**A comparison of defect formation energy, maximum shift of a host atom and outward shift of the neighbours in point defects in crystals that contain sodium**

For each of 6 point defects in crystals that contain sodium, the defect formation energy, maximum shift of a host atom and outward shift of the neighbours given in the table were obtained from r2SCAN+rVV10 calculations carried out with the unnamed code.

| crystal | crystal structure | defect | defect formation energy (eV) | max. shift of a host atom (Å) | mean outward shift of neighbours (Å) |
|---|---|---|---|---|---|
| Na2BrCl | R-3m | Cl-on-Br antisite, cell of 28 atoms | -0.4 | 0.08 | -0.1 |
| NaFeAs | P4/nmm | Na vacancy, cell of 23 atoms | 1.0 | 0.11 | 0.0 |
| Na2PtC2 | P-3m1 | C vacancy, cell of 29 atoms | 4.0 | 0.28 | -0.3 |
| Na6MnCl8 | Fm-3m | Na vacancy, cell of 29 atoms | 4.1 | 0.17 | 0.1 |
| Na2O | antifluorite | O vacancy, cell of 47 atoms | 5.4 | 0.13 | 0.1 |
| Na7Al3O8 | P-1 | Al vacancy (site 3 of 3), cell of 35 atoms | 12.2 | 0.75 | 0.3 |

With a maximum shift of a host atom of 0.75 Å, the Al vacancy in Na7Al3O8 stands at the top of the set. The Cl-on-Br antisite in Na2BrCl stands at the bottom, with 0.08 Å. A positive relation between maximum shift of a host atom and defect formation energy is apparent. Crystals whose maximum shift of a host atom is larger generally have a higher defect formation energy, though not in every case. An exception is the C vacancy in Na2PtC2. Its maximum shift of a host atom (0.28 Å) is larger than that of the O vacancy in Na2O (0.13 Å), yet its defect formation energy, 4.0 eV, is lower than the 5.4 eV of the O vacancy in Na2O. The defects are neutral, and their energies refer to atoms exchanged with the pure elements.